Density of states near the Fermi level and work function across films that contain beryllium

For 8 films that contain beryllium I calculated the density of states near the Fermi level and work function with LDA, using GPAW, and collected the results in the table below. Before these calculations, the structures had been relaxed with a different method, PBEsol.

```
crystal             crystal structure                    film  DOS within 0.2 eV of the Fermi level (states/eV per atom)  work function (eV)
Mg2Zr5Be3B5(11-20)                  –  8 Å, Mg at the surface                                                       0.52                3.95
ZrBeB(11-20)                        –  8 Å, Be at the surface                                                       0.49                3.99
MnBe3(111)                 Cu3Au type                   7.4 Å                                                       0.56                5.23
BeCo2Si(110)                  Heusler                   5.6 Å                                                       0.75                5.33
Zr5Be3Ga2B5(11-20)                  –  8 Å, Ga at the surface                                                       0.50                4.71
Zr5Ti2Be3B5(11-20)                  –  8 Å, Ti at the surface                                                       0.72                3.80
Hf3Be2Sn5(11-20)                    –  8 Å, Be at the surface                                                       0.72                4.26
BeGeAsP(11-20)                    R3m                   5.6 Å                                                       0.27                5.45
```

The work function ranges from 3.80 eV for Zr5Ti2Be3B5(11-20) up to 5.45 eV for BeGeAsP(11-20). In this table I can't see any clear relation between density of states near the Fermi level and work function. The 4 crystals that contain boron have a mean work function of 4.11 eV, and the rest have a mean of 5.07 eV.